Table of substitution energy and density of states near the Fermi level for molybdenum-doped crystals

For 8 molybdenum-doped crystals, the substitution energy and density of states near the Fermi level were calculated with r2SCAN, using VASP. The table collects the results.

| crystal | crystal structure | defect | substitution energy (eV) | DOS within 0.4 eV of the Fermi level (states/eV per atom) |
|---|---|---|---|---|
| Au | fcc | Mo-doped, cell of 27 atoms | 1.3 | 0.30 |
| Nb2Ni | I4/mcm | Mo-doped, cell of 24 atoms | 0.4 | 1.00 |
| HfAl3 | I4/mmm | Mo-doped, cell of 40 atoms | 1.1 | 0.29 |
| ZrHf2CN2 | P3m1 | Mo-doped, cell of 24 atoms | 2.7 | 0.27 |
| Hf2Ta2CN3 | P-6m2 | Mo-doped, cell of 32 atoms | 2.7 | 0.29 |
| CrRh3 | Cu3Au type | Mo-doped, cell of 32 atoms | -0.4 | 1.00 |
| HfW2 | cubic Laves | Mo-doped, cell of 24 atoms | 0.0 | 0.42 |
| TaNbCo6 | Fm-3m | Mo-doped, cell of 32 atoms | 0.9 | 0.82 |

There is a tendency for the substitution energy to be lower in crystals whose density of states near the Fermi level is higher. Mo-doped Au and Mo-doped HfAl3 go against the tendency. With 0.30 states/eV per atom against 0.29 states/eV per atom, the density of states near the Fermi level of Mo-doped Au is higher, while its substitution energy, 1.3 eV, is higher than that of Mo-doped HfAl3, 1.1 eV. Neutral defects only. The reference for exchanged atoms is the pure elements.